I calculated the ionisation energy, electron affinity and band gap of 20 films with (11-20) faces with PBEsol+D3(BJ). The program used was GPAW. The results are collected in the table. A relaxation with PBEsol was done first. The calculations here use the resulting structures.

| crystal | crystal structure | film | ionisation energy (eV) | electron affinity (eV) | band gap (eV) |
|---|---|---|---|---|---|
| LiBr(11-20) | – | 8 Å, Br at the surface | 7.2 | 2.2 | 5.044 |
| Li2IBr(11-20) | – | 8 Å, I at the surface | 6.8 | 2.2 | 4.551 |
| Li2BrF(11-20) | – | 8 Å, F at the surface | 6.4 | 1.5 | 4.875 |
| ZnS(11-20) | wurtzite | 5.7 Å | 6.2 | 3.4 | 2.794 |
| MgZn2SeS2(11-20) | P3m1 | 5.9 Å | 6.0 | 3.5 | 2.526 |
| MgZn3O4(11-20) | P3m1 | 8.1 Å | 5.9 | 4.3 | 1.644 |
| Al2GaAsP2(11-20) | P3m1 | 3.9 Å | 5.6 | 3.7 | 1.988 |
| MgZnTe2(11-20) | P3m1 | 11.0 Å | 5.5 | 3.5 | 2.082 |
| TlAgSe2(11-20) | R3m | 4.3 Å | 5.5 | 4.5 | 1.027 |
| Ga2AsP(11-20) | P3m1 | 5.9 Å | 5.4 | 4.5 | 0.882 |
| GaInP2(11-20) | P3m1 | 8.0 Å | 5.4 | 3.7 | 1.688 |
| AlAs(11-20) | wurtzite | 10.0 Å | 5.4 | 3.8 | 1.526 |
| Ga2PN(11-20) | P3m1 | 7.0 Å | 5.4 | 4.2 | 1.118 |
| GaCuSO(11-20) | P3m1 | 3.5 Å | 5.2 | 3.7 | 1.517 |
| In4AsP3(11-20) | – | 10 Å, As at the surface | 5.1 | 4.1 | 0.962 |
| In20As3P15N2(11-20) | – | 10 Å, N at the surface | 5.1 | 4.2 | 0.823 |
| In20Sb2As3P15(11-20) | – | 10 Å, Sb at the surface | 5.0 | 4.0 | 0.921 |
| In2SbP(11-20) | R3m | 6.6 Å | 4.8 | 4.5 | 0.293 |
| AlGaSbP(11-20) | P3m1 | 12.3 Å | 4.8 | 4.1 | 0.693 |
| Ga4Sb2AsN(11-20) | – | 8 Å, N at the surface | 4.6 | 4.2 | 0.323 |

The largest band gap in the table belongs to LiBr(11-20) (5.044 eV). The smallest band gap belongs to In2SbP(11-20) (0.293 eV). Most crystals with a higher ionisation energy also show a larger band gap. This does not have to hold for every pair.

One exception can be seen when TlAgSe2(11-20) is compared with GaInP2(11-20). TlAgSe2(11-20) has the higher ionisation energy, 5.5 eV against 5.4 eV. But its band gap is smaller, 1.027 eV against 1.688 eV. The tendency also fails for MgZn3O4(11-20) and MgZnTe2(11-20). MgZn3O4(11-20) has an ionisation energy of 5.9 eV, while MgZnTe2(11-20) has 5.5 eV. So MgZn3O4(11-20) has the higher ionisation energy. Its band gap is smaller, though, with 1.644 eV against 2.082 eV for MgZnTe2(11-20). The mean band gap differs between two groups. It is 4.823 eV for the 3 crystals that contain bromine. It is 1.342 eV for the others.